# Mean nearest-neighbour distance and density of crystals of space group P-6m2 that contain germanium

Below you'll find the mean nearest-neighbour distance and density of 16 crystals of space group P-6m2 that contain germanium. Everything was calculated in UPET at the PET-MAD-S 1.6 level. The mean atomic mass follows directly from the chemical formula, so no calculation was needed for it.

```
crystal      mean nearest-neighbour distance (Å)  mean atomic mass (u)  density (g/cm³)
Sc2AgGeN4                                  2.035                  40.8             5.25
SiGe3                                      2.416                  61.5             4.61
La2MoGeN4                                  2.346                  62.8             7.37
HfNi6Si3Ge3                                2.412                  64.1             8.46
InCu4Ge                                    2.518                  73.6             8.69
MgZnGeSb2                                  2.649                  81.2             5.09
Zr4HgGeC2                                  2.481                  82.8             7.94
Pd4SiGe                                    2.550                  87.7            10.06
NbRuGe                                     2.608                  88.9             9.56
Ge2PbC                                     2.178                  91.1             7.24
La2Ru6SiGe3                                2.598                  94.2             9.02
InAg4Ge                                    2.778                 103.2             9.23
BaZnGeSb2                                  2.879                 103.8             5.23
Ba6GeTeN2                                  2.880                 105.2             5.38
InAu4Ge                                    2.782                 162.6            14.47
HfPt4Ge                                    2.651                 171.9            17.53
```

Ba6GeTeN2 has the largest mean nearest-neighbour distance here, 2.880 Å. At the other end is Sc2AgGeN4, with 2.035 Å. There's a general trend here: the higher the mean atomic mass, the larger the mean nearest-neighbour distance, more or less.

It doesn't hold for Ge2PbC compared with InCu4Ge. Its mean atomic mass is higher (91.1 u against 73.6 u), yet its mean nearest-neighbour distance, at 2.178 Å, is smaller than that of InCu4Ge, at 2.518 Å. Mean nearest-neighbour distance increases step by step as one element moves down its group: InCu4Ge 2.518 Å, InAg4Ge 2.778 Å, InAu4Ge 2.782 Å.